### Worked example: lattice parameter c, lattice parameter b and mean nearest-neighbour distance for crystals of space group Pmc2_1 that contain arsenic

Each row of the table is one of 8 crystals of space group Pmc2_1 that contain arsenic. The columns give lattice parameter c, lattice parameter b and mean nearest-neighbour distance, calculated with PBEsol and the unnamed program.

| crystal | c (Å) | b (Å) | mean nearest-neighbour distance (Å) |
|---|---|---|---|
| GaInSbAs | 7.1027 | 7.45 | 2.575 |
| AlInAs2 | 6.8149 | 7.17 | 2.497 |
| GaInAs2 | 6.8203 | 7.19 | 2.496 |
| GaAlAs2 | 6.5794 | 6.92 | 2.450 |
| GaInAsP | 6.6732 | 7.05 | 2.427 |
| VCrAs2 | 5.6668 | 6.15 | 2.386 |
| MnCrAs2 | 5.5758 | 6.08 | 2.355 |
| GaInAsN | 5.9728 | 6.53 | 2.140 |

For GaInSbAs the lattice parameter b is 7.45 Å, the largest value in the table. For MnCrAs2 it is 6.08 Å, the smallest value. We rank the crystals twice, once by the lattice parameter c and once by the lattice parameter b. The two rankings are the same from top to bottom. We now average the lattice parameter b over two groups. For the 5 crystals that contain indium, the mean is 7.08 Å. For all others it is 6.38 Å.